**Overview of work function and maximum atomic spin moment in films that contain nickel**

VASP calculations at the r2SCAN level provide the work function and maximum atomic spin moment listed here for 8 films that contain nickel.

```
crystal          crystal structure    film  work function (eV)  max. spin moment of an atom (μB)
NiAsO4(100)                 I4_1md   9.3 Å                 7.6                               1.3
Fe6Co5Ni(010)                 Cmmm  17.8 Å                 4.8                               3.1
InNi3(0001)               P6_3/mmc   8.3 Å                 4.7                               0.4
FeCo4Ni4(001)               I4/mmm   6.9 Å                 4.6                               3.2
Ni4Pd(100)                    C2/m  10.8 Å                 4.6                               0.9
FeNi(001)                     Pmma  17.2 Å                 4.6                               3.1
FeCo8Ni3(10-10)              P-31m  11.1 Å                 4.5                               2.8
NiAg(11-20)                WC type   8.1 Å                 4.2                               0.8
```

The largest maximum atomic spin moment in the table belongs to FeCo4Ni4(001) (3.2 μB), the smallest to InNi3(0001) (0.4 μB). Across the table, knowing the work function of a crystal says little about its maximum atomic spin moment. Maximum atomic spin moment averages 3.0 μB among the 4 crystals that contain iron and 0.9 μB among the others.